Crystals that contain cobalt, calculated volume per atom and elastic constant C11

Below are volume per atom and elastic constant C11 of 15 crystals that contain cobalt. All values come from SevenNet-0 calculations in SevenNet 0.13.0.

| crystal | structure | volume per atom (Å³) | C11 (GPa) |
|---|---|---|---|
| Mn2FeCo9 | P4/mmm | 10.832 | 173.09 |
| ZnFeCo2 | P4/mmm | 11.623 | 292.08 |
| Co4GeAs | P-6m2 | 11.661 | 135.06 |
| Co3Ni3Ir | R3m | 11.732 | 410.93 |
| CoCu8 | I4/mmm | 11.732 | 198.79 |
| Co2NiPt | I4/mmm | 12.186 | 233.64 |
| CoS | rock salt | 12.797 | 277.78 |
| InCo2Ni | I4/mmm | 13.254 | 169.31 |
| NbCo3Rh3W | P-4m2 | 13.479 | 246.40 |
| Co2Ni2RuSi10 | I4mm | 13.523 | 170.86 |
| CoSnBi2O6 | R3 | 13.899 | 156.44 |
| Co6Ag5Ru3 | P3m1 | 14.161 | 241.62 |
| HfVCoSi2 | I-4m2 | 14.385 | 179.89 |
| TiAl8CoCu2 | P422 | 15.068 | 128.00 |
| TaCoW2 | F-43m | 15.302 | 319.07 |

The elastic constant C11 is highest for Co3Ni3Ir, at 410.93 GPa, and lowest for TiAl8CoCu2, at 128.00 GPa. The volume per atom and the elastic constant C11 show no clear relation in this table.

Whether every crystal listed here can be made is not settled by these calculations. Some are known only on paper.